Here we report calculated maximum gap near the Fermi level and maximum atomic spin moment for 11 point defects in crystals that contain chlorine. All values come from HSE06@PBE calculations run in GPAW 26.7.0. The geometries used throughout were relaxed beforehand with PBEsol, a different method from the one used for the properties.

```
crystal,crystal structure,defect,max. gap near the Fermi level (eV),max. spin moment of an atom (μB)
Cs2BrCl,P4/mmm,"Cl interstitial, +1.2% biaxial strain in the (001) plane, cell of 33 atoms",3.3,0.20
CaCl2,Pnnm,12.5% S,3.6,0.44
NaClO3,P2_1/m,"Se-doped, cell of 30 atoms",4.7,0.16
LiCl,Immm,"Cl vacancy, +1.5% biaxial strain in the (110) plane, cell of 53 atoms",4.5,0.01
Na2CdCl4,Pbam,"Cl interstitial, cell of 29 atoms",3.8,0.22
Rb2ICl,P4/mmm,"Se-doped, cell of 32 atoms",2.8,0.31
Ba2BrClF2,P4mm,"F vacancy, cell of 23 atoms",4.6,0.03
Na6S2ClO8F,Fm-3m,"Cl-on-S antisite, cell of 36 atoms",3.9,0.14
AlCl3,–,"16.7% Se, sheet",3.5,0.38
BaCl2,Pnma,6.25% Te,3.0,0.32
KCl,Immm,"Cl vacancy, −1% biaxial strain in the (110) plane, cell of 31 atoms",5.0,0.01
```

Broadly, where the maximum atomic spin moment is larger, the maximum gap near the Fermi level is smaller. CaCl2 with 12.5% S and Se-doped Rb2ICl run against this pattern. CaCl2 with 12.5% S has the larger maximum atomic spin moment (0.44 μB vs. 0.31 μB), and still its maximum gap near the Fermi level, 3.6 eV, is larger than the 2.8 eV found for Se-doped Rb2ICl. The tendency also fails for Se-doped NaClO3 compared with the Cl vacancy in LiCl. The maximum atomic spin moment of Se-doped NaClO3 is larger (0.16 μB against 0.01 μB), and yet its maximum gap near the Fermi level is larger than that of the Cl vacancy in LiCl (4.7 eV against 4.5 eV).